# Crystals of three elements: volume per atom and bulk modulus

Below, 12 crystals of three elements are compared by their volume per atom and bulk modulus. Every entry is a calculated result, obtained with PBEsol in Quantum ESPRESSO 7.5.

| crystal | structure | volume per atom (Å³) | bulk modulus (GPa) |
|---|---|---|---|
| Rb4HCl3 | P4/mmm | 33.564 | 15.86 |
| RbNa3Br4 | Pm-3m | 30.725 | 18.27 |
| Li4HI3 | Pm-3m | 23.195 | 22.61 |
| Sr3AsBr3 | Pm-3m | 33.688 | 32.57 |
| GaInSb2 | P3m1 | 31.485 | 46.48 |
| Sr4SO3 | Pm-3m | 19.722 | 74.36 |
| Hf2SeN2 | Immm | 17.277 | 134.10 |
| TiVGe2 | Pmmm | 14.710 | 143.76 |
| TaGaCu2 | Heusler | 13.602 | 180.88 |
| MgRh2O4 | spinel | 11.106 | 187.84 |
| LaAlO3 | cubic perovskite | 10.763 | 208.80 |
| AlW2N | P6_3/mmc | 12.647 | 271.11 |

- The volume per atom ranges from 10.763 Å³ for LaAlO3 to 33.688 Å³ for Sr3AsBr3.
- In general, the volume per atom falls as the bulk modulus rises, though not in every case.
- Sr3AsBr3 and RbNa3Br4 run against this tendency. Sr3AsBr3 has the higher bulk modulus (32.57 GPa against 18.27 GPa), yet its volume per atom is larger (33.688 Å³ against 30.725 Å³).
- The tendency is broken once more by GaInSb2 in comparison with Li4HI3. Of the two, GaInSb2 shows the higher bulk modulus, 46.48 GPa as opposed to 22.61 GPa. Its volume per atom of 31.485 Å³ is larger than that of Li4HI3, which is 23.195 Å³.
- The 3 crystals that contain oxygen have a mean volume per atom of 13.864 Å³. For the others, the mean is 23.433 Å³.